For 17 crystals that contain aluminium, the formation energy and Poisson's ratio were computed at the PET-OMAD-S level with UPET 0.3.1. The values are given in the table.

```
crystal,formation energy (eV/atom),Poisson's ratio
AlAgPtRu (F-43m),-0.1454,0.38
Li2Al3AgTe6 (P31m),-0.4604,0.37
AlAg (NiAs type),-0.0925,0.37
Ti3AlN4 (P3m1),-1.4789,0.33
Al2In3AsP2N2 (Pm),-0.2162,0.32
Ta3Al2W3 (R32),-0.0983,0.30
AlIn2BSb4 (Cm),0.1731,0.30
Ta2Al5Pt (P4/mmm),-0.3122,0.29
Al2InAs3 (P3m1),-0.3332,0.29
Al2Ga2In4Sb3As5 (Cm),-0.1820,0.29
AlCuW (Imma),-0.0841,0.28
AlIn3Sb4 (P-43m),-0.0805,0.28
Al6As5P (P3m1),-0.4494,0.27
Al2Ga2SbAs3 (Pmm2),-0.2888,0.26
ZrHf2AlN (Cmc2_1),-1.0559,0.25
Al4C3 (R-3m),-0.0956,0.23
TiNbAlC (P3m1),-0.6799,0.21
```

No clear relation between the Poisson's ratio and the formation energy was found in this table. Of the crystals listed, AlIn2BSb4 had the highest formation energy (0.1731 eV/atom) and Ti3AlN4 the lowest (-1.4789 eV/atom). For the 3 crystals that contain nitrogen, the mean formation energy came to -0.9170 eV/atom. For the remaining crystals it came to -0.2235 eV/atom.